**Maximum zone-centre phonon frequency without LO shift and minimum optical phonon frequency for a set of crystals of space group I4/mcm**

We consider 19 crystals of space group I4/mcm. Their maximum zone-centre phonon frequency without LO shift and minimum optical phonon frequency, given in the table, are results of MACE-MPA-0 calculations carried out in MACE 0.3.16. It should be kept in mind that the mean atomic mass follows from the formula alone and is not a computed result.

| crystal | mean atomic mass (u) | max. phonon at Γ, no LO shift (cm⁻¹) | min. optical phonon at Γ (cm⁻¹) |
|---|---|---|---|
| Nb2Ni | 81.5 | 251.9 | 109.79 |
| KInS2 | 54.5 | 322.5 | 64.40 |
| Na2Hg | 82.2 | 136.3 | 33.53 |
| NaScTe2 | 80.8 | 268.9 | 28.25 |
| TlTe | 166.0 | 143.2 | 13.41 |
| Co2Cu | 60.5 | 369.9 | −32.68 |
| Ba2Mg | 99.7 | 129.2 | −35.41 |
| CaOsSe3 | 93.4 | 235.3 | −59.81 |
| SrSnO3 | 50.9 | 714.1 | −85.61 |
| Sr3TiO5 | 43.4 | 757.1 | −87.29 |
| Ca3TiO5 | 27.6 | 808.8 | −156.31 |
| MnCdO3 | 43.1 | 515.9 | −159.74 |
| LaScO3 | 46.4 | 712.3 | −163.60 |
| ScBiO3 | 60.4 | 706.0 | −200.49 |
| LuYO3 | 62.4 | 823.9 | −275.75 |
| MgHfO3 | 50.2 | 911.6 | −282.21 |
| MgGeO3 | 29.0 | 813.6 | −288.27 |
| ScAlO3 | 24.0 | 887.7 | −293.93 |
| SrCu2P2O6 | 33.9 | 984.2 | −635.97 |

A higher minimum optical phonon frequency is generally accompanied by a lower maximum zone-centre phonon frequency without LO shift in this table. The tendency does not hold in every case. Compare KInS2 and Ba2Mg: the former has the higher minimum optical phonon frequency (64.40 cm⁻¹ against −35.41 cm⁻¹), but its maximum zone-centre phonon frequency without LO shift is higher (322.5 cm⁻¹ against 129.2 cm⁻¹). The 11 crystals that contain oxygen have a mean minimum optical phonon frequency of −239.02 cm⁻¹, the others one of 15.19 cm⁻¹. Among these crystals, Nb2Ni has the highest minimum optical phonon frequency and SrCu2P2O6 the lowest. The phonon frequencies in the table include negative values. These correspond to imaginary frequencies, so the structure cannot be regarded as stable in this form.